None of the numbers in this table were measured. They are the densities of states near the Fermi level of 11 crystals that contain silver, computed with LDA (VWN) in FLEUR MaX-R8.1. These calculations start from structures that had already been relaxed, using PBEsol rather than the method applied here. One column is different in kind: the mean atomic mass is simply worked out from the formula of each crystal.

| crystal | structure | mean atomic mass (u) | DOS within 0.2 eV of the Fermi level (states/eV per atom) |
|---|---|---|---|
| Al5CuAg4 | P-6m2 | 63.0 | 0.239 |
| ZnAg | CsCl type | 86.6 | 0.240 |
| CuAg2Sn | P2_1/m | 99.5 | 0.250 |
| CdAg | CsCl type | 110.1 | 0.251 |
| LiAg | CsCl type | 57.4 | 0.293 |
| Li4InAgGe2 | R-3m | 49.5 | 0.320 |
| Mg3Ag | P6_3/mmc | 45.2 | 0.327 |
| InCuAgPd3 | P3m1 | 100.9 | 0.362 |
| AgInTe2 | R-3m | 119.5 | 0.555 |
| Ni4AgPdSn2 | R3m | 85.8 | 0.615 |
| LiLaAg2 | P4/mmm | 90.4 | 0.649 |

There is no evident pattern connecting the density of states near the Fermi level with the mean atomic mass among these crystals. The highest density of states near the Fermi level belongs to LiLaAg2 (0.649 states/eV per atom), while Al5CuAg4 has the lowest (0.239 states/eV per atom).